# Mean nearest-neighbour distance, elastic constant C11 and lattice parameter c for a set of crystals of space group I-42m that contain tellurium

This table records the mean nearest-neighbour distance, elastic constant C11 and lattice parameter c calculated for 12 crystals of space group I-42m that contain tellurium. MACE was used with MACE-MPA-0 throughout.

| crystal | mean nearest-neighbour distance (Å) | C11 (GPa) | c (Å) |
|---|---|---|---|
| Zn4TeSe2S | 2.44 | 79.50 | 11.41 |
| AlNi2AgTe4 | 2.56 | 74.22 | 11.75 |
| Mg4TeSe2S | 2.56 | 60.51 | 12.03 |
| Zn2AlCuTe4 | 2.64 | 63.83 | 12.23 |
| Al4GeSb2Te | 2.57 | 73.87 | 12.24 |
| Ga4GeSb2Te | 2.56 | 67.39 | 12.28 |
| Zn2GaAgTe4 | 2.70 | 54.45 | 12.36 |
| Mg2AlCuTe4 | 2.69 | 54.65 | 12.58 |
| Al2CuAgTe4 | 2.64 | 55.69 | 12.60 |
| Mn2GaAgTe4 | 2.73 | 48.93 | 12.67 |
| Mg2ZnHgTe4 | 2.75 | 48.97 | 12.89 |
| Ca2GaAgTe4 | 2.82 | 38.79 | 13.29 |

Of the crystals in the table, Zn4TeSe2S had the highest elastic constant C11, at 79.50 GPa, and Ca2GaAgTe4 the lowest, at 38.79 GPa. Crystals with a larger mean nearest-neighbour distance mostly had a lower elastic constant C11. Al4GeSb2Te and Mg4TeSe2S went against this. With a mean nearest-neighbour distance of 2.57 Å, Al4GeSb2Te exceeded Mg4TeSe2S, at 2.56 Å, yet the elastic constant C11 of Al4GeSb2Te was 73.87 GPa and thus higher than the 60.51 GPa of Mg4TeSe2S. Splitting the table into the 4 crystals that contain gallium and the rest gave mean elastic constants C11 of 52.39 GPa and 63.91 GPa.